Calculations with r2SCAN+D3(BJ)-ATM in the unnamed code supply the gap between filled and empty levels, distance to the site's neighbours and substitution energy of the 6 gallium-doped crystals gathered in the following table.

```
crystal	crystal structure	defect	gap between filled and empty levels (eV)	mean distance to neighbours (Å)	substitution energy (eV)
CuAgHgSiSe4	I-4	Ga-doped, cell of 32 atoms	0.000	2.6062	0.0
CdSiAs2	I-42d	Ga-doped, cell of 40 atoms	0.000	2.5312	0.9
In6AsP5	C222	Ga-doped, cell of 24 atoms	0.954	2.4161	-0.1
Ba2In2O5	Ima2	Ga-doped, cell of 36 atoms	1.481	2.1298	-0.2
NbInO4	P2/c	Ga-doped, cell of 24 atoms	3.754	2.0316	-0.1
CdSnO3	Pnma	Ga-doped, cell of 40 atoms	0.000	2.0066	1.9
```

Averaged over the 3 crystals that contain indium, the gap between filled and empty levels comes to 2.063 eV, while the others average 0.000 eV. Crystals with a higher substitution energy mostly have a smaller gap between filled and empty levels. An exception appears with Ga-doped NbInO4 and Ga-doped Ba2In2O5. Although Ga-doped NbInO4 has the higher substitution energy (-0.1 eV against -0.2 eV), its gap between filled and empty levels of 3.754 eV is larger than the 1.481 eV of Ga-doped Ba2In2O5. The energies listed are for neutral defects, with atoms exchanged with the pure elements.